Using GPAW with TASK, we obtained the minimum direct gaps of 15 crystals that contain phosphorus, listed below. Structural relaxation was done separately, with PBE. The mean atomic mass comes from the formula alone and needs no calculation.

| crystal | structure | minimum direct gap (eV) | mean atomic mass (u) |
|---|---|---|---|
| GaInSbP | Pmm2 | 0.34 | 84.3 |
| SrIn2SbP | P6_3mc | 0.55 | 94.0 |
| AlGaIn2As2P2 | Pm | 1.50 | 67.3 |
| Ga4As3P | P3m1 | 1.51 | 66.8 |
| InP | zinc blende | 1.59 | 72.9 |
| InP | wurtzite | 1.67 | 72.9 |
| Ga4P3F3 | C2 | 1.91 | 42.9 |
| Ga2AsP | P-4m2 | 1.99 | 61.3 |
| GaP | wurtzite | 2.23 | 50.3 |
| Al2Ga2AsP3 | Cm | 2.24 | 45.2 |
| ZrCoP | half-Heusler | 2.42 | 60.4 |
| Ga4InP5 | Imm2 | 2.45 | 54.9 |
| GaAlP2 | P-4m2 | 2.61 | 39.7 |
| Al2GaAsP2 | P3m1 | 2.65 | 43.4 |
| BP | zinc blende | 3.55 | 20.9 |

The minimum direct gap ranges from 0.34 eV for GaInSbP to 3.55 eV for BP. Crystals with a larger minimum direct gap tend to have a lower mean atomic mass. Compare ZrCoP and Ga4P3F3: the minimum direct gap is larger for ZrCoP (2.42 eV against 1.91 eV), while the mean atomic mass of ZrCoP is higher (60.4 u against 42.9 u). The mean minimum direct gap comes to 1.35 eV across the 6 crystals that contain indium, and to 2.35 eV across the others.